### Crystals that contain scandium: minimum optical phonon frequency, formation energy and mean nearest-neighbour distance

This table summarises the minimum optical phonon frequency, formation energy and mean nearest-neighbour distance of 11 crystals that contain scandium. The values are not measured but were calculated with SevenNet-l3i5 in SevenNet 0.13.0.

| crystal | structure | min. optical phonon at Γ (cm⁻¹) | formation energy (eV/atom) | mean nearest-neighbour distance (Å) |
|---|---|---|---|---|
| ScAlGa2O6 | Cm | 105.31 | -2.54 | 1.86 |
| YScGaN3 | P3m1 | 92.20 | -1.18 | 2.26 |
| ScZn2AuPd4 | R-3m | 30.23 | -0.61 | 2.70 |
| Sc2Ga2SbN5 | I-4m2 | 24.00 | -0.68 | 2.07 |
| MgScHC | P4/mmm | -59.03 | -0.33 | 2.13 |
| ScNbPb2O6 | Pmm2 | -76.46 | -2.25 | 2.06 |
| Sc2GaInS6 | P-3m1 | -83.22 | -1.02 | 2.54 |
| KScTi2O6 | Amm2 | -90.01 | -2.89 | 1.97 |
| CaSc2NbO6 | R32 | -224.45 | -2.92 | 2.01 |
| ScTiO3 | R-3c | -228.43 | -3.05 | 2.02 |
| Sc3TiAl2O9 | P4/mmm | -276.31 | -2.81 | 1.98 |

Crystals with a larger mean nearest-neighbour distance tend, on the whole, to have a higher formation energy as well. One departure concerns ScTiO3 and ScAlGa2O6. With a mean nearest-neighbour distance of 2.02 Å, ScTiO3 exceeds ScAlGa2O6 (1.86 Å), while its formation energy, at -3.05 eV/atom, is lower than that of ScAlGa2O6, at -2.54 eV/atom.

A negative phonon frequency in the table stands for an imaginary one. It follows that the corresponding structure is not stable in this form.